Numerical experiment: formation energy and density of states near the Fermi level of crystals that contain nickel

In this experiment 13 crystals that contain nickel were calculated with PBEsol in Quantum ESPRESSO, and their formation energy and density of states near the Fermi level are set out below. Mean atomic masses were obtained from the formulae rather than computed.

| crystal | formation energy (eV/atom) | DOS within 0.2 eV of the Fermi level (states/eV per atom) | mean atomic mass (u) |
|---|---|---|---|
| NiPt7 (P2/m) | -0.0197 | 1.69 | 178 |
| NiPt2Os (P4/mmm) | 0.1728 | 1.27 | 160 |
| NiPtRu2 (Cm) | 0.0569 | 1.13 | 114 |
| Ni2CuAg3Sn2 (P-4m2) | 0.0074 | 0.44 | 93 |
| Hf2Ni2Si3Ge (Pm) | -0.4363 | 0.51 | 79 |
| Fe2Ni5Pt (P4/mmm) | -0.1220 | 0.75 | 75 |
| SrNiCuAs2 (I-4m2) | -0.5951 | 0.38 | 72 |
| Ni3Pd (P-6m2) | 0.1057 | 2.00 | 71 |
| ScNi2Sn (Heusler) | -0.5931 | 0.64 | 70 |
| Al3NiPt (P3m1) | -0.7864 | 0.21 | 67 |
| NiGe (P2_13) | -0.2246 | 0.39 | 66 |
| HfTi2NiSi4 (P4/mmm) | -0.5030 | 0.57 | 56 |
| CoNi2PtB4 (Pm) | -0.2249 | 0.51 | 52 |

No crystal in the table exceeds NiPt2Os in formation energy (0.1728 eV/atom), and none falls below Al3NiPt (-0.7864 eV/atom). Sorting the table by density of states near the Fermi level shows the formation energy increasing for the most part. An exception is ScNi2Sn: its density of states near the Fermi level is higher than that of Ni2CuAg3Sn2 (0.64 states/eV per atom against 0.44 states/eV per atom), yet its formation energy is lower (-0.5931 eV/atom against 0.0074 eV/atom).